### Table of band gaps for crystals that contain sodium

This table gives band gaps for 19 crystals that contain sodium. They were computed in Elk 10.4.9 at the AM05 level. Geometries were taken from a prior relaxation with PBEsol. The mean atomic mass is not a calculated result but follows from the formula.

| crystal | structure | band gap (eV) | mean atomic mass (u) |
|---|---|---|---|
| K2Na2Br2O | I4/mmm | 1.3 | 42.9 |
| KNaH2 | P4/mmm | 2.4 | 16.0 |
| NaBrF2 | R-3m | 2.6 | 35.2 |
| Na4H3Cl | Pm-3m | 3.3 | 16.3 |
| Na5Li3O4 | P-43m | 2.8 | 16.6 |
| K2Na2I2O | I4/mmm | 1.6 | 56.3 |
| NaIF2 | R-3m | 2.5 | 47.0 |
| NaTaO3 | cubic perovskite | 2.3 | 50.4 |
| NaAgBrCl | R3m | 2.2 | 61.6 |
| Na5Li3 | Im-3m | 0.0 | 17.0 |
| NaLi7 | Im-3m | 0.0 | 8.9 |
| NaAlGe | half-Heusler | 0.3 | 40.9 |
| NaAgBrF | R3m | 1.3 | 57.4 |
| NaNbO3 | P4mm | 1.7 | 32.8 |
| Na2PdH2 | I4/mmm | 0.0 | 30.9 |
| NaSbO2 | P4mm | 1.1 | 44.2 |
| NaAgIBr | R3m | 1.9 | 84.4 |
| NaClF2 | R-3m | 2.9 | 24.1 |
| Na2F | CdI2 type | 0.0 | 21.7 |

Within this table, the band gap does not follow the mean atomic mass in any clear way. The series NaClF2 2.9 eV, NaBrF2 2.6 eV, NaIF2 2.5 eV shows the band gap falling at every step down the group.